The table below collects the mean nearest-neighbour distance and formation energy for 14 crystals that contain antimony, computed with PBEsol in CP2K 2026.2. One column doesn't come from the calculations at all. The mean atomic mass follows directly from each formula.

```
crystal	structure	mean atomic mass (u)	mean nearest-neighbour distance (Å)	formation energy (eV/atom)
Bi3SbTe5Se	Cm	147	3.0370	-0.2288
Al2GaIn3Sb6	P3m1	100	2.7348	-0.0741
In5Sb2As3	Imm2	104	2.6898	-0.1305
CaFe4Sb12	Im-3	101	2.6080	-0.0864
GaInSbAs	Pmm2	95	2.6018	-0.1283
Al2In4SbAs5	Cm	84	2.5553	-0.2195
VFeSb	half-Heusler	76	2.4971	-0.1292
Li2BiSbS6	R-3	54	2.4833	-0.2855
Ga4BSb3As2	R3m	80	2.4341	-0.0002
Al2In4B2Sb3As5	C2	80	2.3900	0.0477
KSbSO2	P4mm	45	2.2576	-0.9685
GaB2SbAs2	I-4m2	60	2.2285	0.1881
GaInSbN	Pmm2	80	2.2232	0.0729
SiSb2O7	P6_3/m	38	1.8359	-1.3246
```

Most of the time, the crystal with the larger mean nearest-neighbour distance is also the one with the higher mean atomic mass. Not every pair fits. With 2.4833 Å, Li2BiSbS6 has a larger mean nearest-neighbour distance than GaInSbN (2.2232 Å), and still its mean atomic mass of 54 u is lower than that of GaInSbN, 80 u. Nothing in the table has a mean nearest-neighbour distance above that of Bi3SbTe5Se, 3.0370 Å, or below that of SiSb2O7, 1.8359 Å.